Computed values of surface energy and mean nearest-neighbour distance for films that contain aluminium

The table below contains 9 films that contain aluminium, together with their surface energy and mean nearest-neighbour distance as calculated in LAMMPS with EAM.

| crystal | crystal structure | film | surface energy (J/m²) | mean nearest-neighbour distance (Å) |
|---|---|---|---|---|
| Al6Ag(100) | C2/m | 8.7 Å | 1.097 | 2.759 |
| Al7Cu(11-20) | R-3m | 5.7 Å | 1.116 | 2.697 |
| Al6Ni(11-20) | R-3m | 7.1 Å | 1.115 | 2.684 |
| Al3Pt2(0001) | P-3m1 | 5.2 Å | 0.869 | 2.597 |
| Al2Pd(111) | antifluorite | 13.7 Å | 0.901 | 2.574 |
| Al4Cu3(100) | C2/m | 4.4 Å | 1.183 | 2.522 |
| Al2Cu(100) | I4/mcm | 9.0 Å | 1.314 | 2.504 |
| Al2CoNi(100) | I4/mmm | 8.1 Å | 2.369 | 2.438 |
| Al3Ni2(0001) | P-3m1 | 9.8 Å | 1.364 | 2.433 |

As a general tendency, the mean nearest-neighbour distance is smaller where the surface energy is higher. The tendency does not hold for every pair. For Al7Cu(11-20), the surface energy is higher than for Al2Pd(111) (1.116 J/m² and 0.901 J/m²), but the mean nearest-neighbour distance is larger (2.697 Å and 2.574 Å). The tendency is also not followed by Al6Ag(100) relative to Al3Pt2(0001). At 1.097 J/m², the surface energy of Al6Ag(100) is higher than that of Al3Pt2(0001) (0.869 J/m²), whereas the mean nearest-neighbour distance of Al6Ag(100), at 2.759 Å, is larger than that of Al3Pt2(0001), at 2.597 Å. The surface energy ranges from 0.869 J/m² for Al3Pt2(0001) to 2.369 J/m² for Al2CoNi(100). Separating the 3 crystals that contain nickel from the rest gives a mean surface energy of 1.616 J/m² for the former and 1.080 J/m² for the latter.